### Elastic constant C12, minimum direct gap and elastic constant C33 across a set of crystals that contain copper

The values in this table were calculated, not taken from elsewhere: elastic constant C12, minimum direct gap and elastic constant C33 for 8 crystals that contain copper, from PBEsol runs in SIESTA 5.4.2.

```
crystal     structure  C12 (GPa)  minimum direct gap (eV)  C33 (GPa)
GaCuS2           R-3m      35.10                     1.46        285
Al3CuP2Se2      P-4m2      39.34                     0.89        106
CuCl         wurtzite      52.02                     0.97         85
GaCuSe2         I-42d      54.09                     0.17         90
Cu2BrCl          R-3m      58.77                     0.59         73
CuBiO2           R-3m      71.29                     1.16        199
ScGaCu2O4       P-3m1      77.62                     1.50        451
ScGaCu2S4       I-42m      92.10                     1.20         91
```

There was a general tendency for a higher elastic constant C33 to go with a larger minimum direct gap. Al3CuP2Se2 and CuCl did not fit this. The elastic constant C33 of Al3CuP2Se2 was higher (106 GPa against 85 GPa), but its minimum direct gap was smaller, 0.89 eV against 0.97 eV.

Similar elastic constant C33 did not mean similar minimum direct gap here: GaCuSe2 and ScGaCu2S4 had 90 GPa and 91 GPa, but 0.17 eV and 1.20 eV. The 4 crystals that contain gallium had a mean elastic constant C33 of 229 GPa, against 116 GPa for the rest. In terms of elastic constant C33, ScGaCu2O4 was at the top with 451 GPa and Cu2BrCl at the bottom with 73 GPa.